### Calculated estimated Vickers hardness and transverse speed of sound of crystals with the zinc-blende structure

For 10 crystals with the zinc-blende structure I calculated the estimated Vickers hardness and transverse speed of sound with r2SCAN+rVV10, running the calculations in VASP. The table lists the results. The column with the mean atomic mass comes from the formulas, not from the calculations.

| crystal | estimated Vickers hardness (GPa) | transverse speed of sound (km/s) | mean atomic mass (u) |
|---|---|---|---|
| InSb | 3 | 1.992 | 118.29 |
| InAs | 4 | 2.241 | 94.87 |
| GaSb | 5 | 2.375 | 95.74 |
| AlSb | 5 | 2.757 | 74.37 |
| InP | 5 | 2.669 | 72.90 |
| InN | 8 | 2.781 | 64.41 |
| GaN | 15 | 4.004 | 41.87 |
| BP | 27 | 7.661 | 20.89 |
| SiC | 31 | 7.947 | 20.05 |
| BN | 61 | 10.739 | 12.41 |

Most crystals with a higher transverse speed of sound also come out with a higher estimated Vickers hardness.